For 8 crystals of space group Pm, the effective electron mass, band gap and effective hole mass were calculated with optB88-vdW in SIESTA 5.4.2 and are given below. All calculations start from structures previously relaxed with PBE. The mean atomic mass is not a result of the calculations. It follows from the formula.

| crystal | mean atomic mass (u) | electron mass (mₑ) | band gap (eV) | hole mass (mₑ) |
|---|---|---|---|---|
| AlIn5P6 | 65.58 | 0.070 | 0.830 | 0.2 |
| AlGaIn4P6 | 61.82 | 0.079 | 0.849 | 0.2 |
| AlGa2In3P6 | 58.06 | 0.090 | 1.006 | 0.2 |
| AlGa3In2P6 | 54.30 | 0.105 | 1.073 | 0.2 |
| Ga2BAsN4 | 35.15 | 0.419 | 0.484 | 0.9 |
| SiGe2SnO8 | 35.00 | 0.229 | 1.188 | 1.5 |
| ScGa2BN4 | 31.41 | 0.268 | 2.304 | 0.5 |
| AlGa2BN4 | 29.16 | 0.290 | 2.936 | 0.6 |

Crystals with a larger effective electron mass tend to have a larger effective hole mass as well. AlGa2BN4 and SiGe2SnO8 do not follow this: AlGa2BN4 has the larger effective electron mass (0.290 mₑ against 0.229 mₑ), but its effective hole mass is smaller (0.6 mₑ against 1.5 mₑ). The mean effective hole mass is 0.3 mₑ for the 5 crystals that contain aluminium and 1.0 mₑ for all others.

These calculations do not show whether all of these crystals can be made. Some exist only on paper.